The band gaps of 7 crystals that contain yttrium were calculated with PBE0+D3(BJ) in the unnamed code, and the results are collected in the following table. All values refer to crystal structures that had been relaxed with PBEsol in an earlier step. The mean atomic mass is included for reference. It is derived from the formula rather than from the calculations.

\begin{tabular}{lrr}
\hline
crystal & band gap (eV) & mean atomic mass (u) \\
\hline
KNaY4Cu2S8 (Amm2) & 2.56 & 50 \\
YScTa2O8 (C2) & 6.25 & 52 \\
NaY2CuS4 (Cmcm) & 2.55 & 49 \\
Y3Al2GaIn2N8 (Cm) & 3.04 & 46 \\
LuYTa2O8 (C2) & 6.43 & 63 \\
LaYTa2O8 (C2) & 6.39 & 60 \\
YScAl2In2N6 (Pm) & 3.49 & 42 \\
\hline
\end{tabular}

Band gap and mean atomic mass are positively correlated in this set: crystals whose band gap is larger mostly have a higher mean atomic mass. The trend does not hold for YScAl2In2N6 and KNaY4Cu2S8. Although the band gap of YScAl2In2N6, 3.49 eV, is larger than that of KNaY4Cu2S8, 2.56 eV, the mean atomic mass of YScAl2In2N6 (42 u) is lower than that of KNaY4Cu2S8 (50 u). Among the entries, 3 crystals contain tantalum. Their mean band gap is 6.36 eV, against 2.91 eV for the rest of the table. The largest band gap in the table belongs to LuYTa2O8 (6.43 eV), the smallest band gap to NaY2CuS4 (2.55 eV).